We calculate the distance to the site's neighbours and gap between filled and empty levels of 10 point defects in crystals that contain copper with HSE06 in the unnamed plane-wave code, and the following table reports the results.

| crystal | crystal structure | defect | mean distance to neighbours (Å) | gap between filled and empty levels (eV) |
|---|---|---|---|---|
| BaCu2O2 | I4_1/amd | S-doped, cell of 30 atoms | 2.11 | 2.67 |
| Cu2ZnSnS4 | I-4 | Si-doped, cell of 40 atoms | 2.16 | 1.62 |
| CuPN2 | I-42d | Cl-doped, cell of 32 atoms | 2.16 | 1.91 |
| ZnCu2GeS4 | Pmn2_1 | 12.5% Ga | 2.31 | 0.00 |
| Cu3AsS4 | Pmn2_1 | Hg-doped, cell of 32 atoms | 2.56 | 0.00 |
| CuBC4N4 | P-43m | Se-doped, cell of 40 atoms | 2.57 | 1.40 |
| ZnCu2SiSe4 | Pmn2_1 | 25% Cd | 2.65 | 1.65 |
| Cu2HgSiTe4 | I-42m | Bi-doped, cell of 32 atoms | 2.71 | 0.00 |
| Cu3PSe4 | Pmn2_1 | 16.7% Hg | 2.71 | 0.00 |
| CuInS2 | P-4m2 | Br-doped, cell of 32 atoms | 2.82 | 0.00 |

A larger gap between filled and empty levels tends to go with a smaller distance to the site's neighbours in this table. Compare ZnCu2SiSe4 with 25% Cd with ZnCu2GeS4 with 12.5% Ga. The gap between filled and empty levels of ZnCu2SiSe4 with 25% Cd is larger (1.65 eV against 0.00 eV), while its distance to the site's neighbours is larger (2.65 Å against 2.31 Å). For Si-doped Cu2ZnSnS4 the gap between filled and empty levels is 1.62 eV, for ZnCu2SiSe4 with 25% Cd it is 1.65 eV, almost the same. The distance to the site's neighbours, in contrast, differs clearly: 2.16 Å and 2.65 Å.